### Computed defect formation energy, outward shift of the neighbours and maximum shift of a host atom for carbon vacancies in crystals that contain nitrogen

For 6 carbon vacancies in crystals that contain nitrogen, the defect formation energy, outward shift of the neighbours and maximum shift of a host atom were calculated with MACE-MPA-0 using MACE 0.3.16. The results are tabulated below.

```
crystal,crystal structure,defect,defect formation energy (eV),mean outward shift of neighbours (Å),max. shift of a host atom (Å)
MgPbC2N4,C2/m,"C vacancy, cell of 31 atoms",1.6,-0.66,0.862
Hf2Ti3C2N3,R3m,"C vacancy (site 2 of 2), cell of 39 atoms",1.5,0.09,0.118
Hf2NbCN2,P3m1,"C vacancy, cell of 23 atoms",1.5,0.04,0.041
Ti4CN3,P4/mmm,"C vacancy, cell of 31 atoms",1.1,0.09,0.139
NbMoCN,P3m1,"C vacancy, cell of 35 atoms",-0.1,0.13,0.271
V4C3N,Pm-3m,"C vacancy, cell of 31 atoms",-1.0,0.13,0.132
```

Across the table, the defect formation energy ranged from -1.0 eV for the C vacancy in V4C3N to 1.6 eV for the C vacancy in MgPbC2N4. The defect formation energy mostly fell as the outward shift of the neighbours rose across the table.

Each defect was neutral. Its energy was referenced to the pure elements, with which atoms were exchanged.